Calculated lattice parameter a and Drude plasma energy of crystals with the fluorite structure

For 10 crystals with the fluorite structure, the lattice parameter a and Drude plasma energy were calculated with r2SCAN using the unnamed plane-wave code, and the results are given below.

\begin{tabular}{lrr}
\hline
crystal & a (Å) & Drude plasma energy (eV) \\
\hline
LaI2 & 7.85 & 2.07 \\
LuH2 & 4.99 & 5.27 \\
ZnGa2 & 5.99 & 9.23 \\
LaH2 & 5.67 & 3.97 \\
NiSi2 & 5.38 & 5.39 \\
NbH2 & 4.55 & 6.06 \\
TiH2 & 4.40 & 2.95 \\
VH2 & 4.19 & 5.15 \\
ZnIn2 & 6.54 & 8.60 \\
IrSn2 & 6.37 & 5.98 \\
\hline
\end{tabular}

Within this table, the lattice parameter a does not follow the Drude plasma energy in any clear way. Splitting the table gives a mean lattice parameter a of 4.76 Å for the 5 crystals that contain hydrogen and 6.43 Å for all others.